The distance to the site's neighbours and substitution energy shown here for 9 bismuth-doped crystals were obtained by calculation, with SevenNet-l3i5 as the method and SevenNet 0.13.0 as the program.

```
crystal    crystal structure                      defect  mean distance to neighbours (Å)  substitution energy (eV)
MgCu4Sn                F-43m  Bi-doped, cell of 24 atoms                             3.03                     0.494
Si7Ge                     R3  Bi-doped, cell of 32 atoms                             2.77                     0.947
Ga2SbAs                 Pmm2  Bi-doped, cell of 24 atoms                             2.72                     0.874
Ag2GeS3               Cmc2_1  Bi-doped, cell of 36 atoms                             2.66                     0.756
Nb2WCN2                 Amm2  Bi-doped, cell of 30 atoms                             2.49                     5.658
MgO                rock salt  Bi-doped, cell of 32 atoms                             2.38                     8.288
CaLa2SnO6                R-3  Bi-doped, cell of 40 atoms                             2.26                     2.722
SiC                   P6_3mc  Bi-doped, cell of 32 atoms                             2.18                     5.626
HfGeO4                P6_3mc  Bi-doped, cell of 36 atoms                             2.15                     3.336
```

The highest substitution energy in the table belongs to Bi-doped MgO, at 8.288 eV, and the lowest to Bi-doped MgCu4Sn, at 0.494 eV. As a rule, though not a strict one, the crystals with a larger distance to the site's neighbours are those with a lower substitution energy.

One exception is Bi-doped MgO compared with Bi-doped HfGeO4. Although the distance to the site's neighbours of Bi-doped MgO is larger, at 2.38 Å against 2.15 Å, its substitution energy of 8.288 eV is higher than the 3.336 eV of Bi-doped HfGeO4. Averaged over the 3 crystals that contain oxygen, the substitution energy comes to 4.782 eV. For the remaining crystals the mean is 2.393 eV.

Each defect is neutral, and its energy is for atoms exchanged with the pure elements.